None of the numbers below were measured. The distance to the site's neighbours, change in volume per atom and maximum gap near the Fermi level of these 9 silicon-doped crystals were calculated with r2SCAN in VASP.

| crystal | crystal structure | defect | mean distance to neighbours (Å) | change in volume (%) | max. gap near the Fermi level (eV) |
|---|---|---|---|---|---|
| HfSnO4 | Cmmm | Si-doped, cell of 24 atoms | 1.8543 | -4.82 | 3.1 |
| CuBS2 | I-42d | Si-doped, cell of 32 atoms | 2.1484 | 2.57 | 1.9 |
| AlGa3P4 | P-4m2 | Si-doped, cell of 32 atoms | 2.3941 | 0.52 | 1.5 |
| Al2GaBP4 | Pmm2 | Si-doped, cell of 32 atoms | 2.3326 | 2.20 | 1.0 |
| SrLiSb | Pnma | Si-doped, cell of 24 atoms | 3.1819 | -1.66 | 0.8 |
| Al5GaSb6 | P3m1 | Si-doped, cell of 36 atoms | 2.6637 | 0.19 | 0.7 |
| Al5InN6 | P3m1 | Si-doped, cell of 48 atoms | 2.2410 | 3.77 | 0.4 |
| ScAl3C3 | P6_3/mmc | Si-doped, cell of 42 atoms | 1.9318 | -0.75 | 0.3 |
| GaInAs2 | P-4m2 | Si-doped, cell of 32 atoms | 2.4232 | 0.50 | 0.2 |

Sorting the crystals by maximum gap near the Fermi level does not bring any clear order to their changes in volume per atom. Si-doped Al5InN6 has the largest change in volume per atom in the table, at 3.77 %, and Si-doped HfSnO4 the smallest, at -4.82 %.